### Calculated band gaps of crystals of space group Pm that contain nitrogen

This entry gives the calculated band gaps for 6 crystals of space group Pm that contain nitrogen, obtained with HSEsol in the unnamed code. The geometries rest on a prior relaxation with PBEsol, a different method from the one used for the values. The formula of each crystal fixes its mean atomic mass, so this column is not a calculated result.

```
crystal        mean atomic mass (u)  band gap (eV)
Hf3Nb2Cr3N8                      62          0.000
Y4AlGaIn4N10                     53          2.489
Lu4AlGaIn4N10                    70          2.503
Sc4AlGaIn4N10                    44          2.915
AlGaBN3                          25          3.749
SiGe5N8                          36          3.979
```

Of all entries, SiGe5N8 has the largest band gap (3.979 eV) and Hf3Nb2Cr3N8 the smallest band gap (0.000 eV). In most pairs of crystals, the one with the larger band gap has the lower mean atomic mass. Compared with Hf3Nb2Cr3N8, Lu4AlGaIn4N10 has a larger band gap (2.503 eV against 0.000 eV) and still a mean atomic mass that is higher (70 u against 62 u).